Crystals that contain silicon: minimum direct gaps

We ran PBE0@PBE in GPAW on 9 crystals that contain silicon. What came out is the minimum direct gaps you see in the table. One thing to know: the crystal structures came from an earlier relaxation with r2SCAN. The mean atomic mass isn't a calculated result. It follows straight from the formula.

| crystal | mean atomic mass (u) | minimum direct gap (eV) |
|---|---|---|
| Si5PbN8 (R-3m) | 32.8 | 2.97 |
| Si5Ge3 (Cmm2) | 44.8 | 1.49 |
| Si2Sn (Imm2) | 58.3 | 1.86 |
| Si3SnO8 (P3m1) | 27.6 | 5.94 |
| Zr2SiSnO8 (Pmmm) | 38.1 | 4.30 |
| SnSiO4 (Pmma) | 35.1 | 5.01 |
| Si3GeO8 (P1) | 23.7 | 7.80 |
| Si11Sn (Pmm2) | 35.6 | 1.50 |
| Al2SiO5 (P-1) | 20.3 | 8.59 |

Now compare the minimum direct gap with the mean atomic mass. A larger minimum direct gap mostly comes with a lower mean atomic mass. The trend isn't perfect. Compare Si2Sn with Si5Ge3. Minimum direct gap: 1.86 eV and 1.49 eV. Mean atomic mass: 58.3 u and 44.8 u. So Si2Sn has the larger minimum direct gap, but its mean atomic mass is higher.

Now group them. Crystals that contain oxygen: 5 of them, mean minimum direct gap 6.33 eV. All the others: mean minimum direct gap 1.96 eV. The minimum direct gap runs from 1.49 eV for Si5Ge3 up to 8.59 eV for Al2SiO5.